This screening covered 10 crystals that contain aluminium. Their maximum zone-centre phonon frequency without LO shift, volume per atom and minimum direct gap were computed with PBEsol in Quantum ESPRESSO and are collected in the table. Calculations of this kind do not show whether all of these crystals can be made, and some of them exist only on paper.

```
crystal    structure  max. phonon at Γ, no LO shift (cm⁻¹)  volume per atom (Å³)  minimum direct gap (eV)
AlGa2InP4      P-4m2                                 437.8                  21.4                      1.4
Sc3AlN4         Pmmm                                 680.2                  10.5                      0.2
AlCdAsSe         R3m                                 339.4                  25.2                      1.0
AlInO3           R32                                 666.1                  10.5                      2.8
Li3AlH6          R-3                                1606.1                   8.6                      3.7
Al2BAsP2       I-4m2                                 629.3                  18.0                      0.7
AlCuTe2        I-42d                                 315.7                  27.0                      1.1
BaAlGeH         P3m1                                1247.6                  20.7                      1.2
AlHO2         Pmn2_1                                1952.0                   7.0                      6.0
Ba2TaAlO6     P4/mmm                                 702.9                  12.8                      1.3
```

AlHO2 and AlCuTe2 mark the lower and upper limits of the volume per atom, with 7.0 Å³ and 27.0 Å³ respectively. There is a general trend for the maximum zone-centre phonon frequency without LO shift to fall as the volume per atom rises, although it does not hold for every crystal.

The trend has exceptions. BaAlGeH has a larger volume per atom than AlInO3 (20.7 Å³ against 10.5 Å³), yet its maximum zone-centre phonon frequency without LO shift, 1247.6 cm⁻¹, is higher than that of AlInO3, 666.1 cm⁻¹. Averaged over the 3 crystals that contain oxygen, the volume per atom is 10.1 Å³. For the remaining crystals the mean is 18.8 Å³.